Calculated minimum direct gap and lattice parameter b of crystals of space group P2 that contain oxygen

The table below lists the calculated minimum direct gap and lattice parameter b of 14 crystals of space group P2 that contain oxygen, obtained with PBE in CP2K.

```
crystal	minimum direct gap (eV)	b (Å)
LuScTaNbO8	3.59	5.75
WSiGeO6	3.39	5.46
ZrSiGeO6	4.62	6.18
LaYTaNbO8	3.71	5.65
TaVAl2O8	1.84	5.48
ZrHfTi2O8	2.77	5.52
AlCuW2O8	0.75	5.64
ZrSiGePbO8	1.13	5.67
InCuW2O8	0.56	5.91
GaCuW2O8	0.49	5.72
ZrGePbO6	2.13	6.57
HfGePbO6	2.10	6.51
SiSn3O8	1.02	5.69
TaAl2PO8	3.43	5.32
```

The largest minimum direct gap in the table belongs to ZrSiGeO6 (4.62 eV), and the smallest to GaCuW2O8 (0.49 eV). Knowing the lattice parameter b of a crystal here tells us little about its minimum direct gap. LuScTaNbO8 and GaCuW2O8 have nearly the same lattice parameter b (5.75 Å and 5.72 Å), yet their minimum direct gap values differ clearly, at 3.59 eV and 0.49 eV. When a single element is replaced by the next heavier member of its group, the minimum direct gap does not change in one direction (AlCuW2O8 0.75 eV, GaCuW2O8 0.49 eV, InCuW2O8 0.56 eV). On average, the minimum direct gap comes to 0.60 eV for the 3 crystals that contain copper and to 2.70 eV for the others. Calculations of this kind do not tell us whether all of these crystals can actually be made, and some of them exist only on paper.